A table of surface energy, ionisation energy and electron affinity for films with (10-10) faces that contain carbon

Consider the 6 films with (10-10) faces that contain carbon in the table below, whose surface energy, ionisation energy and electron affinity have been obtained from PBEsol calculations run in VASP.

```
crystal         crystal structure   film  surface energy (J/m²)  ionisation energy (eV)  electron affinity (eV)
HfC(10-10)                 P6_3mc  9.8 Å                  2.199                    3.45                     3.4
VInC2(10-10)               P6_3mc  5.9 Å                  1.556                    4.90                     4.7
SiGe5C6(10-10)               P31m  4.8 Å                  1.257                    4.84                     4.7
TaSiC2(10-10)              P6_3mc  5.5 Å                  1.898                    5.18                     5.0
VAlC2(10-10)               P6_3mc  8.5 Å                  1.842                    5.20                     5.1
SiC(10-10)              NiAs type  4.9 Å                  2.921                    5.85                     5.8
```

If we order the crystals by ionisation energy, the electron affinity mostly increases along the list, so a higher ionisation energy tends to come with a larger electron affinity. The 3 crystals that contain silicon have a mean electron affinity of 5.2 eV, while the others average 4.4 eV.